**Results for crystals of space group Amm2: mean nearest-neighbour distance, maximum zone-centre phonon frequency without LO shift and effective hole mass**

The table below lists mean nearest-neighbour distance, maximum zone-centre phonon frequency without LO shift and effective hole mass for 8 crystals of space group Amm2, all calculated with r2SCAN in the unnamed plane-wave code.

| crystal | mean nearest-neighbour distance (Å) | max. phonon at Γ, no LO shift (cm⁻¹) | hole mass (mₑ) |
|---|---|---|---|
| Mg2ZnCdO4 | 1.982 | 604 | 2.345 |
| CsLaZr2O6 | 2.214 | 722 | 1.408 |
| SiPN3 | 1.660 | 1150 | 0.739 |
| NbInPb2O6 | 2.033 | 744 | 0.733 |
| NbGaPb2O6 | 2.030 | 705 | 0.598 |
| Ga4AsP3 | 2.370 | 363 | 0.200 |
| Ga4As3P | 2.409 | 345 | 0.147 |
| In4AsP3 | 2.568 | 322 | 0.131 |

In most cases a larger effective hole mass goes along with a smaller mean nearest-neighbour distance. Compare CsLaZr2O6 with NbGaPb2O6: CsLaZr2O6 has the larger effective hole mass, 1.408 mₑ against 0.598 mₑ, and still its mean nearest-neighbour distance is larger, 2.214 Å against 2.030 Å. In4AsP3 comes out on top for mean nearest-neighbour distance with 2.568 Å, while SiPN3 sits at the bottom with 1.660 Å. Close effective hole mass values do not guarantee close mean nearest-neighbour distance values. SiPN3 and NbInPb2O6 sit at 0.739 mₑ and 0.733 mₑ for effective hole mass, but at 1.660 Å and 2.033 Å for mean nearest-neighbour distance.